**Screening of crystals that contain indium by density and Fermi velocity**

This table brings together the density and Fermi velocity of 10 crystals that contain indium. The numbers come from calculations with r2SCAN in the unnamed code. Unlike the other columns, the mean atomic mass is taken straight from the formula.

| crystal | structure | density (g/cm³) | mean Fermi velocity (×10⁵ m/s) | mean atomic mass (u) |
|---|---|---|---|---|
| In2Ir | antifluorite | 10.930 | 8.62 | 140.62 |
| InCuAuSb | P3m1 | 9.972 | 10.12 | 124.27 |
| InSn | P4/mmm | 7.211 | 11.48 | 116.76 |
| In2TeSe | P4/mmm | 6.508 | 9.01 | 109.05 |
| InMo3 | P4/mmm | 9.826 | 3.48 | 100.67 |
| YInCu2 | Heusler | 7.656 | 7.21 | 82.70 |
| InP | WC type | 5.604 | 8.79 | 72.90 |
| Ti3In | P4/mmm | 5.914 | 2.47 | 64.61 |
| InCu2N | R-3m | 7.869 | 5.77 | 63.98 |
| Ca3In | Fm-3m | 3.006 | 4.28 | 58.76 |

The density spans from 3.006 g/cm³ for Ca3In up to 10.930 g/cm³ for In2Ir. The mean atomic mass and the density follow each other fairly well. A higher mean atomic mass usually means a higher density. Compare In2TeSe with InCu2N: the mean atomic mass is higher for In2TeSe (109.05 u against 63.98 u), while the density is lower (6.508 g/cm³ against 7.869 g/cm³). In2TeSe falls behind InCu2N in density because its atoms take up more space, 27.826 Å³ per atom compared with 13.501 Å³. That more than makes up for their greater mass. We also see an exception in InSn compared with InMo3. At 116.76 u, InSn has a higher mean atomic mass than InMo3 (100.67 u), but a lower density (7.211 g/cm³ against 9.826 g/cm³). The volume per atom of InSn is 26.887 Å³, compared with 17.011 Å³ for InMo3. That extra room is why InSn ends up less dense, despite its heavier atoms.